### Films with (001) faces that contain silicon: density of states near the Fermi level and work function

Here are 12 films with (001) faces that contain silicon, each with its density of states near the Fermi level and work function. The numbers come from calculations with LDA, run in GPAW. The geometries used here were relaxed in advance with PBE.

```
crystal	crystal structure	film	DOS within 0.2 eV of the Fermi level (states/eV per atom)	work function (eV)
W2MoSi6(001)	Immm	19.4 Å	0.3	5.141
PtSi(001)	Pnma	12.0 Å	0.3	4.913
WSi2(001)	I4/mmm	15.7 Å	0.4	4.682
Ti2PtRu2Si(001)	–	7 Å, Pt at the surface	0.7	4.625
Mo3Si2Ge4(001)	–	12 Å, Si at the surface	0.5	4.595
Ta2NbSi3Ge3(001)	C2	6.7 Å	0.8	4.546
TiVSi4(001)	P2/c	8.1 Å	0.7	4.383
TiSi(001)	Pnma	10.0 Å	0.9	4.295
TiSi2(001)	Fddd	10.7 Å	0.6	3.946
TiRuSi(001)	–	7 Å, Si at the surface	1.1	3.938
Ti2AlRu2Si(001)	–	7 Å, Al at the surface	0.8	3.932
Ti2Ru2SiC(001)	–	7 Å, C at the surface	0.7	3.482
```

There is a clear tendency here. The work function is usually smaller when the density of states near the Fermi level is higher. TiSi(001) and Ti2Ru2SiC(001) break the pattern. The density of states near the Fermi level of TiSi(001), 0.9 states/eV per atom, is higher than the 0.7 states/eV per atom of Ti2Ru2SiC(001). Even so, its work function is larger: 4.295 eV against 3.482 eV. On average, the density of states near the Fermi level is 0.8 states/eV per atom for the 7 crystals that contain titanium. For the rest, it is 0.5 states/eV per atom.